### Films with (110) faces: electron affinity, band gap, surface energy and mean nearest-neighbour distance

We start with a table of 8 films with (110) faces. Its columns show the electron affinity, band gap, surface energy and mean nearest-neighbour distance, each calculated with VASP 6.6.1 at the PBEsol level.

| crystal | crystal structure | film | electron affinity (eV) | band gap (eV) | surface energy (J/m²) | mean nearest-neighbour distance (Å) |
|---|---|---|---|---|---|---|
| Cs2SnCl6(110) | Fm-3m | 14.6 Å | 4.5 | 2.64 | 0.096 | 2.6959 |
| RbCl(110) | CsCl type | 13.7 Å | 1.2 | 4.34 | 0.192 | 3.3377 |
| LiAgTe(110) | half-Heusler | 6.9 Å | 3.6 | 0.71 | 0.300 | 2.7426 |
| CdSe(110) | zinc blende | 17.2 Å | 4.7 | 0.97 | 0.338 | 2.6089 |
| LiMgSb(110) | half-Heusler | 6.7 Å | 2.9 | 0.20 | 0.511 | 2.6669 |
| GaP(110) | zinc blende | 3.9 Å | 3.8 | 1.76 | 0.700 | 2.2817 |
| CdO(110) | zinc blende | 5.4 Å | 4.8 | 0.78 | 0.839 | 2.1139 |
| ZrCoBi(110) | half-Heusler | 4.3 Å | 3.8 | 0.16 | 1.531 | 2.4190 |

In most cases, a crystal whose band gap is larger has a lower surface energy. Compare GaP(110) with LiAgTe(110). Although GaP(110) has the larger band gap of the two (1.76 eV and 0.71 eV), its surface energy of 0.700 J/m² is higher than the 0.300 J/m² of LiAgTe(110). The band gap ranges from 0.16 eV for ZrCoBi(110) up to 4.34 eV for RbCl(110).